# Computed transverse speed of sound and volume per atom for crystals of space group Cmmm that contain silicon

The table lists the calculated transverse speed of sound and volume per atom of 9 crystals of space group Cmmm that contain silicon. All values were obtained with SevenNet-0 in SevenNet.

```
crystal     transverse speed of sound (km/s)  volume per atom (Å³)
SiGeO4                                 5.469                 8.865
CrWSi4                                 3.181                12.842
Zn2SiO4                                3.006                 9.980
SiGe2SnO8                              4.440                 9.983
NbWSi4                                 2.872                14.430
Ni3PdSi8                               1.615                14.066
ZrHfCo4Si4                             2.702                13.485
CoNiRu2Si4                             2.033                12.036
Co3PtSi8                               1.286                13.701
```

The transverse speeds of sound and volumes per atom in the table are broadly anticorrelated: crystals with a higher transverse speed of sound mostly show a smaller volume per atom. An exception to this trend is NbWSi4: its transverse speed of sound is higher than that of CoNiRu2Si4 (2.872 km/s vs 2.033 km/s), yet its volume per atom is larger (14.430 Å³ vs 12.036 Å³). The 3 crystals that contain oxygen have a mean volume per atom of 9.609 Å³, whereas the mean for the remaining crystals is 13.427 Å³. The volume per atom ranges from 8.865 Å³ for SiGeO4 to 14.430 Å³ for NbWSi4.